The 17 point defects in crystals that contain bismuth in the table below are compared by their distance to the site's neighbours and maximum gap near the Fermi level. Every entry is a calculated value, obtained with PBEsol as implemented in GPAW.

| crystal | crystal structure | defect | mean distance to neighbours (Å) | max. gap near the Fermi level (eV) |
|---|---|---|---|---|
| K2NbBiO6 | Fm-3m | Zr-doped, cell of 40 atoms | 2.096 | 0.48 |
| InBiPBr | – | 25% S, sheet | 2.589 | 0.43 |
| BiSbTeSe2 | – | I-doped, sheet, cell of 20 atoms | 3.195 | 0.79 |
| SnBi2Te4 | – | 25% I, sheet | 3.400 | 0.67 |
| BiSb3Te4Se2 | – | Ge-doped, sheet, cell of 20 atoms | 2.861 | 0.63 |
| SnBiSbSe4 | – | Cd-doped, sheet, cell of 28 atoms | 2.888 | 0.45 |
| GeBiSbTe4 | – | Au-doped, sheet, cell of 28 atoms | 2.671 | 0.40 |
| Cs2AgBiF6 | Fm-3m | Zn-doped, cell of 40 atoms | 2.323 | 1.53 |
| Bi2S3 | – | 8.33% P, sheet | 2.712 | 0.77 |
| BiSb3Te5Se | – | 10% P, sheet | 2.633 | 0.69 |
| Bi2Sb2Te5Se | – | 20% As, sheet | 2.765 | 0.62 |
| Bi2Te3 | – | 7.14% Si, sheet | 2.845 | 0.42 |
| BiSbTe3 | – | Pb-doped, sheet, cell of 20 atoms | 3.159 | 0.75 |
| Ca3BiN | Pm-3m | 25% Sn | 3.409 | 0.21 |
| NaBiTe2 | R3m | 25% Mg | 2.794 | 0.35 |
| NaSn2BiO6 | R3 | Sb-doped, cell of 30 atoms | 2.065 | 1.44 |
| Ge2Bi2Se5 | – | 5% Br, sheet | 3.038 | 0.52 |

The distance to the site's neighbours does not appear to follow the maximum gap near the Fermi level in any recognisable way here. Among these crystals, Zn-doped Cs2AgBiF6 has the largest maximum gap near the Fermi level, at 1.53 eV, and Ca3BiN with 25% Sn the smallest, at 0.21 eV.